Data on crystals of two elements: longitudinal speed of sound, mean nearest-neighbour distance and density

The following data cover 10 crystals of two elements. Their longitudinal speed of sound, mean nearest-neighbour distance and density were calculated with EAM, using LAMMPS.

```
crystal  structure  longitudinal speed of sound (km/s)  mean nearest-neighbour distance (Å)  density (g/cm³)
Fe3Co2      I4/mmm                                 5.8                                 2.45              8.3
PdPt3         R-3m                                 4.3                                 2.75             19.3
Au7Pd        Fm-3m                                 3.4                                 2.87             18.5
NiPd          P3m1                                 4.6                                 2.59             10.4
Fe4Pd         R-3m                                 5.6                                 2.47              9.0
CuAu7        Fm-3m                                 3.4                                 2.85             18.3
Ti3Ag5        Amm2                                 4.4                                 2.88              8.1
CoAg          Fdd2                                 4.5                                 2.61              9.7
AuMo2        P-3m1                                 4.9                                 2.74             13.1
Ni2Cu5        C2/m                                 5.1                                 2.52              8.8
```

The mean nearest-neighbour distances and longitudinal speeds of sound broadly run in opposite directions: crystals with a larger mean nearest-neighbour distance mostly show a lower longitudinal speed of sound. Compare Ti3Ag5 with CuAu7: the mean nearest-neighbour distance is 2.88 Å for Ti3Ag5 and 2.85 Å for CuAu7, so larger for Ti3Ag5, whereas the longitudinal speed of sound of Ti3Ag5, 4.4 km/s, is higher than that of CuAu7, 3.4 km/s. With mean nearest-neighbour distances of 2.87 Å and 2.88 Å, Au7Pd and Ti3Ag5 are hardly distinguishable by mean nearest-neighbour distance, yet the longitudinal speed of sound is 3.4 km/s for the one and 4.4 km/s for the other. Taking the 3 crystals that contain gold separately gives a mean longitudinal speed of sound of 3.9 km/s, while the remaining crystals average 4.9 km/s.